Density of states near the Fermi level, surface energy, mean nearest-neighbour distance and work function for a set of films with (101) faces

This table gives calculated values of the density of states near the Fermi level, surface energy, mean nearest-neighbour distance and work function for 8 films with (101) faces. The calculations used r2SCAN as implemented in the unnamed plane-wave code.

\begin{tabular}{lrrrrrr}
\hline
crystal & crystal structure & film & DOS within 0.2 eV of the Fermi level (states/eV per atom) & surface energy (J/m²) & mean nearest-neighbour distance (Å) & work function (eV) \\
\hline
TiAu4(101) & I4/m & 16.9 Å & 0.5 & 1.54 & 2.7613 & 5.07 \\
W2B(101) & I4/mcm & 7.2 Å & 0.5 & 3.50 & 2.2847 & 4.29 \\
V8Au(101) & I4/mmm & 5.8 Å & 1.5 & 2.71 & 2.4185 & 3.86 \\
Ti5AlSb2(101) & I4/mcm & 9.2 Å & 1.1 & 1.67 & 2.7198 & 3.86 \\
CrAl(101) & P4/nmm & 10.6 Å & 0.6 & 2.64 & 2.4220 & 3.84 \\
Nb4Sn3(101) & I4/mmm & 7.0 Å & 0.6 & 1.74 & 2.7576 & 3.71 \\
Th2Ag(101) & I4/mcm & 6.8 Å & 1.4 & 1.26 & 3.0936 & 3.25 \\
Th2Cu(101) & I4/mcm & 4.4 Å & 1.1 & 1.26 & 2.7899 & 3.11 \\
\hline
\end{tabular}

The mean nearest-neighbour distance and the surface energy broadly move in opposite directions: where the mean nearest-neighbour distance is larger, the surface energy is mostly lower. Nb4Sn3(101) and Ti5AlSb2(101) go against this tendency. The mean nearest-neighbour distance of Nb4Sn3(101) is larger (2.7576 Å against 2.7198 Å), while its surface energy is higher: 1.74 J/m² against 1.67 J/m².